## Calculated shear modulus, bulk modulus and maximum zone-centre phonon frequency without LO shift for crystals of space group R3 that contain nitrogen

Here we have 6 crystals of space group R3 that contain nitrogen, and for each one the table lists the shear modulus, bulk modulus and maximum zone-centre phonon frequency without LO shift, which we calculated with PBE in VASP.

| crystal | shear modulus (GPa) | bulk modulus (GPa) | max. phonon at Γ, no LO shift (cm⁻¹) |
|---|---|---|---|
| TaWMoN3 | 184.83 | 351.82 | 539.1 |
| Si3Ge3N8 | 122.13 | 217.76 | 881.9 |
| Al5GaN6 | 118.17 | 190.72 | 703.0 |
| ScAl5N6 | 96.73 | 179.01 | 729.8 |
| Hf3Si3N8 | 58.38 | 155.36 | 897.2 |
| Zr3Si3N8 | 56.39 | 149.96 | 885.8 |

- Now compare shear modulus with maximum zone-centre phonon frequency without LO shift: crystals with a higher shear modulus mostly have a lower maximum zone-centre phonon frequency without LO shift.
- Against the trend, Si3Ge3N8 has a higher shear modulus than Al5GaN6, 122.13 GPa against 118.17 GPa, and a maximum zone-centre phonon frequency without LO shift that is higher, 881.9 cm⁻¹ against 703.0 cm⁻¹.
- The maximum zone-centre phonon frequency without LO shift spans from 539.1 cm⁻¹ for TaWMoN3 up to 897.2 cm⁻¹ for Hf3Si3N8.